The maximum atomic spin moment and minimum direct gap of 8 crystals that contain tellurium in this table come from r2SCAN calculations in VASP 6.6.1. The structures used here are PBE relaxations. The mean atomic mass follows directly from the composition and was not calculated.

| crystal | structure | max. spin moment of an atom (μB) | mean atomic mass (u) | minimum direct gap (eV) |
|---|---|---|---|---|
| Mn6TeSe5 | R32 | 4.3 | 71.0 | 1.4 |
| Fe6TeSe5 | R32 | 3.1 | 71.5 | 0.7 |
| Mn4TeSe3 | Pmm2 | 4.3 | 73.0 | 0.8 |
| Mn2TeSe | P-6m2 | 4.3 | 79.1 | 1.2 |
| MnTe | NiAs type | 4.2 | 91.3 | 1.2 |
| NaMn2InTe4 | I-42m | 4.3 | 94.8 | 2.0 |
| RbFeTe2 | C2/c | 3.3 | 99.1 | 0.9 |
| MnCdTe2 | I-42d | 4.4 | 105.6 | 2.0 |

Where the minimum direct gap is larger, the maximum atomic spin moment is usually larger too. Compare MnTe and Mn4TeSe3: the minimum direct gap is larger for MnTe (1.2 eV, against 0.8 eV), but the maximum atomic spin moment is smaller (4.2 μB, against 4.3 μB). The maximum atomic spin moment is largest for MnCdTe2, at 4.4 μB, and smallest for Fe6TeSe5, at 3.1 μB.